### Table of defect formation energy and maximum shift of a host atom for fluorine interstitials in crystals that contain oxygen

Calculated values of defect formation energy and maximum shift of a host atom for 17 fluorine interstitials in crystals that contain oxygen follow. Method: PBEsol. Program: VASP.

```
crystal	crystal structure	defect	defect formation energy (eV)	max. shift of a host atom (Å)
ZnIn2O4	spinel	F interstitial, cell of 29 atoms	0.563	0.1
MgZnO2	P-6m2	F interstitial, cell of 33 atoms	-0.522	0.2
MgO	wurtzite	F interstitial, cell of 37 atoms	0.082	0.2
WMoO6	P4mm	F interstitial, cell of 33 atoms	0.739	0.2
CrGaO3	R32	F interstitial, cell of 41 atoms	0.318	0.2
SnO2	P4_2/mnm	F interstitial, cell of 25 atoms	1.123	0.4
Cu2O	Pn-3m	F interstitial, cell of 25 atoms	-1.737	0.4
HfTiO4	P2_1/m	F interstitial, cell of 25 atoms	-0.711	0.5
ZrHfTiGeO8	I-4	F interstitial, cell of 25 atoms	1.132	0.5
MgSiO3	C2/m	F interstitial, cell of 31 atoms	1.262	0.6
ZnWO4	P2/c	F interstitial, cell of 25 atoms	1.311	0.7
Hf3TiO8	I-42m	F interstitial, cell of 25 atoms	0.667	0.9
HfZnO3	R32	F interstitial, cell of 41 atoms	-0.167	0.9
VO2	Pnma	F interstitial, cell of 25 atoms	-2.587	1.0
NiO	R-3m	F interstitial, cell of 29 atoms	1.501	1.1
LiIO3	P6_3	F interstitial, cell of 31 atoms	0.471	1.5
TiO2	P4_2/mnm	F interstitial, cell of 25 atoms	1.021	1.7
```

The maximum shift of a host atom is largest for the F interstitial in TiO2 and smallest for the F interstitial in ZnIn2O4, at 1.7 Å and 0.1 Å. In this table, the maximum shift of a host atom does not follow the defect formation energy in any clear way. The energies given are for neutral defects, taking the pure elements as the source and sink of exchanged atoms.